Lattice parameter a, minimum direct gap and formation energy across crystals with the half-Heusler structure

The table below lists 16 crystals with the half-Heusler structure with their lattice parameter a, minimum direct gap and formation energy, all calculated with r2SCAN in VASP 6.6.1.

| crystal | a (Å) | minimum direct gap (eV) | formation energy (eV/atom) |
|---|---|---|---|
| ThPtSn | 6.798 | 0.879 | −1.1946 |
| ZrInAu | 6.470 | 0.762 | −0.6235 |
| HfInAu | 6.422 | 1.042 | −0.5202 |
| LuNiBi | 6.361 | 0.447 | −0.7036 |
| NaAlGe | 6.304 | 0.712 | −0.1168 |
| TiPtSn | 6.193 | 1.670 | −0.9434 |
| NbRhSn | 6.169 | 1.165 | −0.5787 |
| ScAuSi | 6.162 | 1.711 | −0.7457 |
| NbFeBi | 6.046 | 1.518 | 0.1554 |
| TiPtGe | 5.949 | 1.975 | −0.9801 |
| TaRuAs | 5.940 | 1.287 | −0.5205 |
| LiAlSi | 5.910 | 1.960 | −0.2677 |
| LiZnAs | 5.907 | 1.229 | −0.6438 |
| VIrSi | 5.717 | 1.259 | −0.7504 |
| TaCoSi | 5.593 | 1.877 | −0.6216 |
| TiNF | 4.899 | 2.612 | −2.1335 |

Among these crystals, ThPtSn has the largest lattice parameter a, at 6.798 Å, and TiNF the smallest lattice parameter a, at 4.899 Å. There is a general tendency for the minimum direct gap to be smaller in crystals whose lattice parameter a is larger. Not every pair follows this. Although ScAuSi has a larger lattice parameter a than LiZnAs (6.162 Å against 5.907 Å), its minimum direct gap is larger (1.711 eV against 1.229 eV). The 3 crystals that contain titanium have a mean lattice parameter a of 5.680 Å, while the others have a mean of 6.138 Å.